**Table of lattice parameter a and density for crystals of space group Pmm2 that contain sulfur**

7 crystals of space group Pmm2 that contain sulfur listed. Their lattice parameter a and density were calculated with r2SCAN+D3(BJ), run in VASP.

| crystal | a (Å) | density (g/cm³) |
|---|---|---|
| NbReWSnS8 | 3.3549 | 5.95 |
| Ta2ReMoS8 | 3.2730 | 6.75 |
| TaReMo2S8 | 3.2369 | 6.29 |
| NbReMo2S8 | 3.2349 | 5.62 |
| NbW2MoS8 | 3.2133 | 6.19 |
| Ti2ReWS8 | 3.1992 | 5.47 |
| VReMo2S8 | 3.1828 | 5.49 |

Trend: larger lattice parameter a, higher density. It holds for most rows, not all. NbReWSnS8 and TaReMo2S8 go against this. Lattice parameter a: 3.3549 Å for NbReWSnS8, 3.2369 Å for TaReMo2S8. Density: 5.95 g/cm³ for NbReWSnS8, 6.29 g/cm³ for TaReMo2S8. So NbReWSnS8 has the larger lattice parameter a but the lower density. For lattice parameter a, NbReWSnS8 is at the top with 3.3549 Å and VReMo2S8 at the bottom with 3.1828 Å.